**Net spin moment per atom and formation energy for crystals of four elements**

12 crystals of four elements, each with its net spin moment per atom and formation energy. The numbers come from my PBE+U calculations in VASP.

```
crystal,structure,net moment per atom (μB),formation energy (eV/atom)
KFeTe2O6,P6_3mc,0.500,-1.687
Mn2BiSb2O7,Cmc2_1,0.000,-1.695
Gd6MgSi2S14,P3,1.826,-1.958
SrMn2Sb2O7,R32,0.667,-2.006
MgCrNiO4,Pmmn,0.571,-2.026
RbBa2V3O10,P4/mmm,0.000,-2.633
NbFeO3F2,Cmcm,0.000,-2.669
Y2CrNiO6,P2_1/c,0.400,-2.870
Gd2Ti2Te2O5,I4/mmm,1.285,-3.029
Ba4TaMnO8,Cmmm,0.000,-3.098
Gd3WBO9,P6_3,1.500,-3.342
Ba2GdTaO6,I4/m,0.700,-3.567
```

4 crystals contain gadolinium. Their net spin moment per atom averages 1.328 μB, against 0.267 μB for the remaining ones. The formation energy does not track the net spin moment per atom here, as far as I can see.